Below are 12 crystals of space group P-3m1 with their volume per atom and density, calculated with PBE using the unnamed plane-wave code. Unlike the other columns, the mean atomic mass needs no calculation. The formula gives it.

\begin{tabular}{lrrr}
\hline
crystal & volume per atom (Å³) & mean atomic mass (u) & density (g/cm³) \\
\hline
Ga3P2 & 19.9 & 54.22 & 4.5 \\
Sc7As & 24.6 & 48.70 & 3.3 \\
Pt3P2 & 16.2 & 129.44 & 13.3 \\
Zn3Cl2 & 22.2 & 53.41 & 4.0 \\
Ti3W2 & 16.8 & 102.26 & 10.1 \\
Zn2Tl & 21.6 & 111.71 & 8.6 \\
Ge3Sn2 & 23.6 & 91.06 & 6.4 \\
Sn2As3 & 25.5 & 92.44 & 6.0 \\
Si3N2 & 14.3 & 22.45 & 2.6 \\
Hg3F2 & 20.0 & 127.95 & 10.6 \\
MgSnO2 & 13.0 & 43.75 & 5.6 \\
Si2Bi2S & 31.5 & 101.24 & 5.3 \\
\hline
\end{tabular}

Knowing the density of a crystal in this table says little about its volume per atom. Mean atomic mass over volume per atom gives the density. Using u and Å³, a factor of 1.6605 turns this into g/cm³. Si2Bi2S has the largest volume per atom in the table, at 31.5 Å³. MgSnO2 has the smallest volume per atom, at 13.0 Å³.